For 8 crystals that contain zirconium I ran PBE calculations in GPAW 26.7.0 to get the volume per atom, Fermi velocity, density of states near the Fermi level and formation energy. The values are in the table.

\begin{tabular}{lrrrrr}
\hline
crystal & structure & volume per atom (Å³) & mean Fermi velocity (×10⁵ m/s) & DOS within 0.2 eV of the Fermi level (states/eV per atom) & formation energy (eV/atom) \\
\hline
Zr2CN & R-3m & 12.539 & 8.0 & 0.3 & -1.4006 \\
Zr2SN & P4/mmm & 14.973 & 7.8 & 0.5 & -1.2615 \\
ZrTaSiC & R3m & 15.089 & 4.1 & 0.6 & -0.5770 \\
ZrRuSi2 & P4/mmm & 15.273 & 4.9 & 0.5 & -0.4084 \\
ZrWS2 & Pmm2 & 16.000 & 4.6 & 0.5 & -0.7641 \\
ZrSi & Cmcm & 17.676 & 4.8 & 0.3 & -0.9524 \\
ZrWGe & P3m1 & 18.877 & 3.6 & 0.5 & 0.1210 \\
Zr2Au & I4/mmm & 21.270 & 4.2 & 0.5 & -0.4413 \\
\hline
\end{tabular}

Where the Fermi velocity is higher, the volume per atom is usually smaller. The rule is not strict. ZrSi and ZrTaSiC do not fit the trend: Fermi velocity 4.8 ×10⁵ m/s against 4.1 ×10⁵ m/s, yet volume per atom 17.676 Å³ against 15.089 Å³, so the volume per atom of ZrSi is larger.